## Computed transverse speed of sound, volume per atom, Young's modulus and Poisson's ratio of selected crystals that contain copper

The following table summarises the transverse speed of sound, volume per atom, Young's modulus and Poisson's ratio of 7 crystals that contain copper, each calculated with MACE-MPA-0 as implemented in MACE 0.3.16.

```
crystal       structure  transverse speed of sound (km/s)  volume per atom (Å³)  Young's modulus (GPa)  Poisson's ratio
CuAg             P2_1/m                             1.792                15.120                     82             0.36
CuAg7             Fm-3m                             1.688                17.381                     75             0.35
NiCu5Sn2           Pmm2                             2.092                14.115                    107             0.35
AlCuHg2Se4          I-4                             1.649                26.281                     47             0.34
NiCu2Hg          P4/mmm                             2.014                13.925                    125             0.33
In5CuO8           F-43m                             2.556                13.860                    114             0.33
Ba4ZnCu2HgO8     I4/mmm                             2.011                18.488                     64             0.33
```

The highest transverse speed of sound in the table belongs to In5CuO8, with 2.556 km/s, and the lowest transverse speed of sound to AlCuHg2Se4, with 1.649 km/s. Looking down the table, one sees that the transverse speed of sound mostly runs opposite to the volume per atom: crystals with a larger volume per atom usually have a lower transverse speed of sound. The trend does not hold for NiCu5Sn2 and NiCu2Hg. Although NiCu5Sn2 has the larger volume per atom of the two (14.115 Å³ against 13.925 Å³), its transverse speed of sound is higher than that of NiCu2Hg (2.092 km/s against 2.014 km/s). Although the volume per atom of NiCu5Sn2 (14.115 Å³) is close to that of In5CuO8 (13.860 Å³), the two differ clearly in transverse speed of sound, with 2.092 km/s and 2.556 km/s.